We calculated maximum zone-centre phonon frequency without LO shift, minimum optical phonon frequency and mean nearest-neighbour distance for 18 crystals of space group P3m1. The method was PBEsol and the program was the unnamed code. The results are collected in the table below.

| crystal | max. phonon at Γ, no LO shift (cm⁻¹) | min. optical phonon at Γ (cm⁻¹) | mean nearest-neighbour distance (Å) |
|---|---|---|---|
| Al3NiPt | 385.5 | 148.94 | 2.469 |
| VMo2SiC4 | 817.0 | 113.86 | 1.955 |
| ZrHf2CN2 | 603.9 | 103.83 | 2.252 |
| HfNbWC3 | 647.7 | 101.66 | 2.212 |
| TaGaN2 | 608.8 | 98.06 | 1.980 |
| AgAuPd2Sn | 200.9 | 76.33 | 2.668 |
| CuAuPd2Sn | 214.8 | 68.60 | 2.597 |
| SnC | 648.6 | 65.32 | 2.178 |
| Cu2AgRu | 247.7 | 64.48 | 2.569 |
| Al2InAsP2 | 428.3 | 54.40 | 2.401 |
| MgCu3O4 | 581.3 | 51.23 | 1.929 |
| Ge7C | 623.5 | 49.87 | 2.275 |
| Zn3CdSeS3 | 335.5 | 39.80 | 2.360 |
| ZnCd3Te4 | 180.3 | 24.14 | 2.742 |
| Zn2Cd2Te3Se | 214.2 | 23.61 | 2.630 |
| ZnCdTe2 | 189.8 | 20.22 | 2.696 |
| Cd4As2S | 319.7 | -26.09 | 2.514 |
| Ca4As2S | 308.0 | -65.46 | 2.725 |

ZnCd3Te4 has the largest mean nearest-neighbour distance in the table, 2.742 Å. At the other end, MgCu3O4 has the smallest mean nearest-neighbour distance, 1.929 Å. Sorting the rows by maximum zone-centre phonon frequency without LO shift reveals a pattern. Crystals whose maximum zone-centre phonon frequency without LO shift is higher tend to have a mean nearest-neighbour distance that is smaller, though not in every case. Not every pair fits. Compare HfNbWC3 (maximum zone-centre phonon frequency without LO shift 647.7 cm⁻¹, mean nearest-neighbour distance 2.212 Å) with MgCu3O4 (maximum zone-centre phonon frequency without LO shift 581.3 cm⁻¹, mean nearest-neighbour distance 1.929 Å). The maximum zone-centre phonon frequency without LO shift is higher for HfNbWC3, and yet the mean nearest-neighbour distance is larger. The table lists imaginary frequencies as negative numbers. Where such a number appears, the structure is not stable in its present form.